Below are change in volume per atom and distance to the site's neighbours for 16 point defects in crystals that contain tin. All values come from PBEsol calculations run in the unnamed plane-wave code.

| crystal | crystal structure | defect | change in volume (%) | mean distance to neighbours (Å) |
|---|---|---|---|---|
| Si2Ge3Sn | I-4m2 | P-doped, +1% biaxial strain in the (001) plane, cell of 30 atoms | −0.5 | 2.4765 |
| Pt2Sn3 | P6_3/mmc | 4.17% Al | −1.0 | 2.9648 |
| Si2GeSnC2 | P3m1 | B-doped, cell of 36 atoms | 0.9 | 2.0800 |
| Nb3Sn | Pm-3n | Zr-doped, cell of 32 atoms | 0.7 | 3.0948 |
| Si2Sn | C2/m | 12.5% As | −1.4 | 2.6120 |
| ThPdSn | half-Heusler | 12.5% As | −1.1 | 2.9229 |
| TiSnS4 | Imma | In-doped, cell of 36 atoms | 0.0 | 2.6222 |
| MoSiSn | P3_212 | 11.1% Al | −1.4 | 2.6957 |
| Au5Sn | R32 | Ni-doped, cell of 24 atoms | −2.5 | 2.8333 |
| Cu2ZnSnSe4 | I-4 | 10% Cd | 2.3 | 2.6206 |
| In2SnBi2 | C2/m | Mg-doped, cell of 30 atoms | −0.4 | 3.0475 |
| CuSn | NiAs type | 6.25% In | −0.1 | 2.6981 |
| Sn2SeS3 | R-3m | 25% Sb | 0.1 | 2.6333 |
| SnTe | rock salt | Ga-doped, cell of 32 atoms | −0.7 | 3.1044 |
| SnP | rock salt | Sb-doped, cell of 32 atoms | 0.2 | 2.7604 |
| Si2Ge2SnC | P3m1 | 5.56% B, −2% biaxial strain in the (0001) plane | −0.4 | 1.6247 |

- No crystal in the table exceeds the change in volume per atom of Cu2ZnSnSe4 with 10% Cd, 2.3 %, and none falls below that of Ni-doped Au5Sn, −2.5 %.
- Knowing the distance to the site's neighbours of a crystal in this table says little about its change in volume per atom.
- The distance to the site's neighbours hardly separates Si2Sn with 12.5% As (2.6120 Å) from Cu2ZnSnSe4 with 10% Cd (2.6206 Å), while the change in volume per atom does, with −1.4 % against 2.3 %.